### Crystals of three elements and their computed elastic constant C44 and transverse speed of sound

The values of elastic constant C44 and transverse speed of sound below were calculated, not measured. They cover 9 crystals of three elements and were obtained with rSCAN in VASP. The mean atomic mass is not a result of the calculations. It follows from the formula.

| crystal | structure | mean atomic mass (u) | C44 (GPa) | transverse speed of sound (km/s) |
|---|---|---|---|---|
| MgBe2P2 | P-3m1 | 21 | 46 | 5.16 |
| Ti3AuC | Pm-3m | 71 | 104 | 3.88 |
| MgBe2As2 | P-3m1 | 38 | 34 | 3.60 |
| Al4SbAs3 | P-43m | 57 | 53 | 3.27 |
| HfPbO3 | cubic perovskite | 87 | 80 | 3.07 |
| Ge4Se3S | Pm-3m | 70 | 35 | 3.06 |
| HfNF | half-Heusler | 70 | 57 | 3.03 |
| TiPtGe | half-Heusler | 105 | 112 | 2.75 |
| HfPtSi | half-Heusler | 134 | 90 | 2.49 |

The mean atomic mass and the elastic constant C44 tend to rise together. One exception involves Ge4Se3S and Al4SbAs3. Of the two, Ge4Se3S has the higher mean atomic mass, 70 u to 57 u. Its elastic constant C44, at 35 GPa, is lower than the 53 GPa of Al4SbAs3.

TiPtGe has the highest elastic constant C44 in the table, at 112 GPa. MgBe2As2 has the lowest, at 34 GPa. Consider Ti3AuC and HfNF. Their mean atomic mass is almost equal, at 71 u and 70 u. Their elastic constant C44 is not, at 104 GPa and 57 GPa.